The entries of the following table give the formation energy, density and mean nearest-neighbour distance of 6 crystals of space group P6_3/mmc, as computed with optPBE-vdW in VASP.

```
crystal    formation energy (eV/atom)  density (g/cm³)  mean nearest-neighbour distance (Å)
HfTaN2                          −1.44             14.3                               2.2385
TiAlMo2C2                       −0.53              6.5                               2.2450
HfNbN2                          −1.48             11.0                               2.2459
ZrHfN2                          −1.93             10.3                               2.2644
TiTa2AlC2                       −0.74              9.7                               2.2877
TiNb2AlC2                       −0.74              5.9                               2.2918
```

On the whole, the formation energy runs against the density, with crystals of higher density mostly showing a lower formation energy. Comparing HfTaN2 with ZrHfN2 shows a departure from the tendency: HfTaN2 has the higher density (14.3 g/cm³ versus 10.3 g/cm³) but the higher formation energy (−1.44 eV/atom versus −1.93 eV/atom).

Among all entries, the highest density is found for HfTaN2 and the lowest density for TiNb2AlC2, with values of 14.3 g/cm³ and 5.9 g/cm³ respectively. Taking the 3 crystals that contain titanium as one group, their mean density comes to 7.4 g/cm³, against 11.9 g/cm³ for all other crystals in the table.